The table below lists the density of states near the Fermi level and maximum atomic spin moment of 8 crystals that contain nickel, calculated with PBE in GPAW 26.7.0.

| crystal | structure | DOS within 0.2 eV of the Fermi level (states/eV per atom) | max. spin moment of an atom (μB) |
|---|---|---|---|
| MnCoNi3Pd3 | P-4m2 | 1.085 | 3.712 |
| Mn2NiAg | P4/mmm | 0.652 | 3.587 |
| FeNiPdPt | Cmmm | 1.013 | 3.007 |
| Fe3Ni3Pt2 | P-4m2 | 0.947 | 2.870 |
| Fe3CoNi2 | C2/m | 0.885 | 2.632 |
| Fe3Ni2 | P4/mmm | 0.685 | 2.626 |
| Co2NiIrGe2 | P-4m2 | 1.130 | 1.292 |
| CoNi3B2 | Fmm2 | 0.719 | 0.733 |

Knowing the density of states near the Fermi level of a crystal in this table gives no clear indication of its maximum atomic spin moment. The highest density of states near the Fermi level in the table belongs to Co2NiIrGe2 (1.130 states/eV per atom), the lowest to Mn2NiAg (0.652 states/eV per atom).